### Band gaps of crystals that contain potassium

For 8 crystals that contain potassium, the band gaps were calculated with B3LYP using PySCF, and the results are collected in the table below. The crystal structures had been relaxed with PBEsol before these calculations were carried out. Unlike the other columns, the mean atomic mass was not calculated. It is fixed by the formula of each crystal.

\begin{tabular}{lrrr}
\hline
crystal & structure & band gap (eV) & mean atomic mass (u) \\
\hline
KAg2PS4 & I-42m & 2.62 & 52 \\
K3BaSe2Br & P4/mmm & 2.06 & 70 \\
KCdSb & P4/nmm & 0.00 & 91 \\
KBr & CsCl type & 5.64 & 60 \\
K3BaSe2I & P4/mmm & 2.05 & 77 \\
KCl & rock salt & 6.92 & 37 \\
K3BaSe2Cl & P4/mmm & 2.11 & 64 \\
K3SbS4 & I-43m & 3.65 & 46 \\
\hline
\end{tabular}

- The largest band gap here is that of KCl, 6.92 eV, and the smallest is found for KCdSb, 0.00 eV.
- If the crystals are compared in pairs, the one with the higher mean atomic mass usually has the smaller band gap.
- The trend does not hold everywhere. Compare KBr and KAg2PS4, with a mean atomic mass of 60 u and 52 u respectively. Although KBr has the higher mean atomic mass, its band gap of 5.64 eV is larger than the 2.62 eV found for KAg2PS4.
- The band gap decreases steadily along the series K3BaSe2Cl 2.11 eV, K3BaSe2Br 2.06 eV, K3BaSe2I 2.05 eV, in which a single element is replaced by the next one down its group.

Calculations of this kind do not tell us whether all of these crystals can actually be made, and some of them exist only on paper.